**On the outward shift of the neighbours, density of states near the Fermi level, defect formation energy and maximum shift of a host atom of point defects in crystals that contain tungsten**

Calculations with rVV10 in the unnamed code provide the outward shift of the neighbours, density of states near the Fermi level, defect formation energy and maximum shift of a host atom of the 12 point defects in crystals that contain tungsten gathered in the table below.

| crystal | crystal structure | defect | mean outward shift of neighbours (Å) | DOS within 0.4 eV of the Fermi level (states/eV per atom) | defect formation energy (eV) | max. shift of a host atom (Å) |
|---|---|---|---|---|---|---|
| TiWMo2Te8 | Imm2 | Mo vacancy, cell of 23 atoms | 0.0 | 0.65 | 2.50 | 0.48 |
| NbW3Se8 | Pmm2 | Nb-on-W antisite (site 1 of 3), cell of 24 atoms | 0.0 | 0.39 | -0.94 | 0.08 |
| TaWSe2S2 | P3m1 | Ta vacancy, cell of 23 atoms | 0.0 | 0.28 | 3.72 | 0.16 |
| TaWMoS6 | P3m1 | S vacancy (site 1 of 6), cell of 35 atoms | 0.2 | 0.17 | 2.88 | 0.35 |
| Ta2W2TeS7 | P3m1 | Te-on-S antisite (site 3 of 7), cell of 36 atoms | 0.1 | 0.46 | 1.34 | 0.16 |
| HfWSe2S2 | P3m1 | Se vacancy (next to 3 Hf), cell of 23 atoms | 0.2 | 0.24 | 1.85 | 0.61 |
| NbWSe4 | P-6m2 | W-on-Se antisite (next to 3 Nb), cell of 24 atoms | -0.1 | 0.23 | 4.23 | 0.14 |
| WMo3Te6Se2 | – | W-on-Te antisite (site 3 of 6), sheet, cell of 24 atoms | 0.0 | 0.38 | 3.74 | 0.45 |
| TaWMo2S8 | Pmm2 | Mo-on-S antisite (next to 2 Mo and 1 W), cell of 24 atoms | -0.2 | 0.31 | 4.29 | 0.27 |
| WMoTe4 | Pm | W-on-Te antisite (site 6 of 8), cell of 24 atoms | -0.2 | 0.36 | 3.77 | 0.25 |
| TaW3Te4Se4 | P3m1 | Te-on-Se antisite (site 1 of 4), cell of 36 atoms | 0.1 | 0.25 | 0.58 | 0.11 |
| TaWSeS3 | P3m1 | S vacancy (site 2 of 6), cell of 35 atoms | 0.0 | 0.41 | 3.62 | 0.08 |

The outward shift of the neighbours and the defect formation energy tend to run in opposite directions: where the outward shift of the neighbours is larger, the defect formation energy is mostly lower. The tendency does not hold everywhere. Compared with the Nb-on-W antisite in NbW3Se8, the S vacancy in TaWMoS6 has the larger outward shift of the neighbours (0.2 Å against 0.0 Å) but a defect formation energy that is higher, 2.88 eV against -0.94 eV. Among these crystals the defect formation energy is highest for the Mo-on-S antisite in TaWMo2S8, at 4.29 eV, and lowest for the Nb-on-W antisite in NbW3Se8, at -0.94 eV.

The defect energies assume neutral defects and atoms exchanged with the pure elements.